The table below lists the minimum direct gap, formation energy and density of 15 crystals that contain bromine. All values were calculated with r2SCAN in VASP 6.6.1.

| crystal | structure | minimum direct gap (eV) | formation energy (eV/atom) | density (g/cm³) |
|---|---|---|---|---|
| CsRbBr2 | P-3m1 | 4.84 | -2.073 | 3.5 |
| SrHBr | P4/nmm | 4.26 | -1.673 | 4.3 |
| Na3ScBr4F2 | I4/mmm | 4.13 | -2.364 | 2.2 |
| LaBr3 | P6_3/m | 3.63 | -2.450 | 4.9 |
| KInBr2 | P-3m1 | 3.10 | -1.418 | 3.6 |
| TaBrO2 | P4/mmm | 2.51 | -2.347 | 6.2 |
| K6Br4O | R-3c | 2.18 | -1.846 | 2.7 |
| InCdS2Br | C2/m | 1.89 | -0.859 | 5.0 |
| Cs2PtBr6 | Fm-3m | 1.60 | -1.359 | 5.0 |
| Ag5Br4F | I4/mmm | 1.51 | -0.611 | 6.2 |
| AgBr | zinc blende | 1.49 | -0.511 | 5.1 |
| Ca6Bi3Br2Cl | P31m | 1.49 | -1.541 | 4.0 |
| Ag2SnBr6 | Fm-3m | 1.18 | -0.478 | 5.0 |
| CsNaPdI2Br4 | I-4m2 | 0.85 | -1.088 | 4.4 |
| Ca4CBr4 | I4/mmm | 0.54 | -1.551 | 3.6 |

There is a tendency in the table: where the minimum direct gap is larger, the formation energy is usually lower. It is a tendency, not a strict law, so some crystals may not follow it. One exception is given by InCdS2Br and Ca4CBr4, with values of minimum direct gap of 1.89 eV and 0.54 eV and values of formation energy of -0.859 eV/atom and -1.551 eV/atom. Here the crystal with the larger minimum direct gap, InCdS2Br, has the higher formation energy.

A second exception appears when we compare CsRbBr2 with LaBr3. The minimum direct gap of CsRbBr2 is 4.84 eV, against 3.63 eV for LaBr3, yet its formation energy of -2.073 eV/atom is higher than the -2.450 eV/atom of LaBr3. Among these crystals, the minimum direct gap is largest for CsRbBr2, where it reaches 4.84 eV. It is smallest for Ca4CBr4, at 0.54 eV. It is worth keeping in mind that these calculations do not show whether every crystal here can be made. Some are known only on paper.